Below you'll find mean nearest-neighbour distance, Young's modulus and isotopically pure lattice thermal conductivity at 300 K for 14 crystals of two elements. These are calculated values. I used UPET with PET-OMat-S+D3(BJ). The mean atomic mass isn't a calculated result. It follows from the formula.

```
crystal,structure,mean atomic mass (u),mean nearest-neighbour distance (Å),Young's modulus (GPa),"lattice thermal conductivity at 300 K, single isotopes (W/(m K))"
AlN,rock salt,20.49,2.01,491,71.39
ZnO,wurtzite,40.69,1.99,118,52.40
FeSe2,Pnnm,71.26,2.34,242,39.93
InP,zinc blende,72.90,2.55,78,66.93
AlSb,zinc blende,74.37,2.66,72,43.06
WS2,P6_3/mmc,82.65,2.41,97,177.73
MoSe2,P6_3/mmc,84.63,2.53,83,32.72
BaS,rock salt,84.70,3.19,63,7.33
RuSe2,Pnnm,86.34,2.45,204,40.53
BaSe3,Cmcm,93.56,2.61,20,0.63
CdSe,zinc blende,95.69,2.65,39,9.08
InSe,R3m,96.90,2.66,38,6.79
OsSe2,Pnnm,116.06,2.46,235,33.60
HgS,zinc blende,116.33,2.56,46,1.41
```

The highest Young's modulus in the table belongs to AlN (491 GPa). The lowest belongs to BaSe3 (20 GPa). If you sort by Young's modulus, the mean nearest-neighbour distance mostly drops as you go. A higher Young's modulus tends to mean a smaller mean nearest-neighbour distance. BaS and BaSe3 go against this. BaS has the higher Young's modulus of the two (63 GPa against 20 GPa), but its mean nearest-neighbour distance is larger: 3.19 Å against 2.61 Å.